## Crystals that contain lithium: band gap and effective electron mass

The band gap and effective electron mass of 10 crystals that contain lithium were calculated with SIESTA 5.4.2 at the PBE level and are collected in the table. Relaxation of the structures had been done with r2SCAN ahead of these runs. The mean atomic mass follows from the formula alone and needs no calculation.

| crystal | structure | band gap (eV) | mean atomic mass (u) | electron mass (mₑ) |
|---|---|---|---|---|
| LiAg7O4 | R-3m | 0.454 | 69 | 1.3 |
| LiNbS3 | R3c | 0.850 | 39 | 0.8 |
| Li2NbSbO6 | P4/m | 1.462 | 32 | 0.3 |
| Li2TaNbO6 | P4/m | 1.968 | 38 | 0.4 |
| Li2SeO4 | P2_1/c | 4.279 | 22 | 0.7 |
| Li8Se3SO16 | P1 | 4.333 | 21 | 0.8 |
| Li4SeSO8 | P-1 | 4.501 | 19 | 1.1 |
| Li8SeS3O16 | P1 | 4.829 | 17 | 1.6 |
| Li3TaO4 | Pmn2_1 | 5.415 | 33 | 0.7 |
| Li2SO4 | P2_1/c | 6.287 | 16 | 0.6 |

At the top end, Li8SeS3O16 reaches an effective electron mass of 1.6 mₑ, and at the bottom end Li2NbSbO6 has 0.3 mₑ. Across these crystals, the effective electron mass shows no clear trend with the mean atomic mass.